Values of distance to the site's neighbours, maximum gap near the Fermi level and change in volume per atom are given for 8 point defects in crystals that contain tungsten. All were obtained from rev-vdW-DF2 calculations performed with CP2K 2026.2.

```
crystal    crystal structure                                                                defect  mean distance to neighbours (Å)  max. gap near the Fermi level (eV)  change in volume (%)
WMoSe3S                 P3m1                                                                25% Bi                             2.89                               0.908                   4.5
WMoTe2Se2              P-6m2                                             S-doped, cell of 24 atoms                             2.40                               0.817                  -1.8
WS2                      R3m                                                                 25% V                             2.37                               0.741                  -2.2
WMoS4                  P-6m2                                                              2.78% Cl                             2.51                               0.738                   0.0
W4SeS7                    Pm                                                               7.14% P                             2.43                               0.705                  -0.8
W2TeS3                   R3m                                                              8.33% Cl                             2.50                               0.656                   0.0
WSeS                   P-3m1  As-doped, +1.5% biaxial strain in the (0001) plane, cell of 24 atoms                             2.55                               0.495                  -0.5
WMoTe4                 P-3m1                                                               4.17% P                             2.43                               0.238                  -1.5
```

The largest and smallest values of the distance to the site's neighbours are those of WMoSe3S with 25% Bi (2.89 Å) and WS2 with 25% V (2.37 Å). Where the change in volume per atom is larger, the distance to the site's neighbours is mostly larger too. Although W2TeS3 with 8.33% Cl has a larger change in volume per atom than As-doped WSeS (0.0 % and -0.5 %), its distance to the site's neighbours of 2.50 Å is smaller than the 2.55 Å of As-doped WSeS.